# Results for point defects in crystals that contain indium: change in volume per atom, maximum gap near the Fermi level, substitution energy and distance to the site's neighbours

The change in volume per atom, maximum gap near the Fermi level, substitution energy and distance to the site's neighbours shown here for 7 point defects in crystals that contain indium come from r2SCAN+rVV10 calculations run in the unnamed plane-wave code.

<table>
<tr><th>crystal</th><th>crystal structure</th><th>defect</th><th>change in volume (%)</th><th>max. gap near the Fermi level (eV)</th><th>substitution energy (eV)</th><th>mean distance to neighbours (Å)</th></tr>
<tr><td>In2O3</td><td>R3m</td><td>Ce-doped, cell of 35 atoms</td><td>2.20</td><td>1.3</td><td>-3.73</td><td>2.17</td></tr>
<tr><td>ScInTe3</td><td>Cmc2_1</td><td>Bi-doped, cell of 30 atoms</td><td>-0.59</td><td>0.2</td><td>1.94</td><td>2.92</td></tr>
<tr><td>AlInB2P4</td><td>Amm2</td><td>Si-doped, cell of 32 atoms</td><td>-0.79</td><td>0.4</td><td>1.51</td><td>2.27</td></tr>
<tr><td>InSe</td><td>R3m</td><td>Pt-doped, cell of 28 atoms</td><td>-1.10</td><td>0.3</td><td>2.48</td><td>2.49</td></tr>
<tr><td>Ga2In2TeSe3</td><td>Cm</td><td>P-doped, +1% biaxial strain in the (100) plane, cell of 32 atoms</td><td>-1.67</td><td>0.4</td><td>1.51</td><td>2.43</td></tr>
<tr><td>InP</td><td>zinc blende</td><td>Ru-doped, cell of 32 atoms</td><td>-1.89</td><td>0.7</td><td>1.88</td><td>2.27</td></tr>
<tr><td>InCuO2</td><td>R-3m</td><td>Si-doped, cell of 28 atoms</td><td>-4.04</td><td>0.5</td><td>-1.18</td><td>1.83</td></tr>
</table>

Crystals with a higher substitution energy mostly have a larger distance to the site's neighbours as well. Compared with P-doped Ga2In2TeSe3, Ru-doped InP has the higher substitution energy (1.88 eV against 1.51 eV), yet its distance to the site's neighbours, at 2.27 Å against 2.43 Å, is smaller. Substitution energy ranges from -3.73 eV for Ce-doped In2O3 to 2.48 eV for Pt-doped InSe. Defect energies refer to neutral defects and to atoms exchanged with the pure elements.